This table contains 9 crystals that contain lead. Their minimum direct gap, effective electron mass and formation energy were not taken from experiment but calculated with PBE in Quantum ESPRESSO.

```
crystal            minimum direct gap (eV)  electron mass (mₑ)  formation energy (eV/atom)
Si2GePbO8 (Pm)                        0.75                 0.3                     -1.7457
TiCu2PbSe4 (I-4)                      0.76                 1.9                     -0.5007
TaPb2BiO6 (Fm-3m)                     1.07                 0.3                     -1.5950
WPb2O5 (Pnma)                         1.79                 0.8                     -1.6629
Ti2SnPb3O9 (Pm)                       2.06                 1.5                     -1.9997
Zr2SiPbO8 (I-4)                       2.09                 0.8                     -2.5376
KPb2IO6 (Fm-3m)                       2.22                 0.4                     -0.8002
ZrHfPb2O6 (R3m)                       3.10                 0.4                     -2.5251
Ca2PbCl6 (P-3m1)                      4.17                 0.9                     -1.9933
```

In this table, the effective electron mass does not follow the minimum direct gap in any clear way. A similar minimum direct gap does not imply a similar effective electron mass, as seen for Ti2SnPb3O9 (2.06 eV, 1.5 mₑ) and Zr2SiPbO8 (2.09 eV, 0.8 mₑ).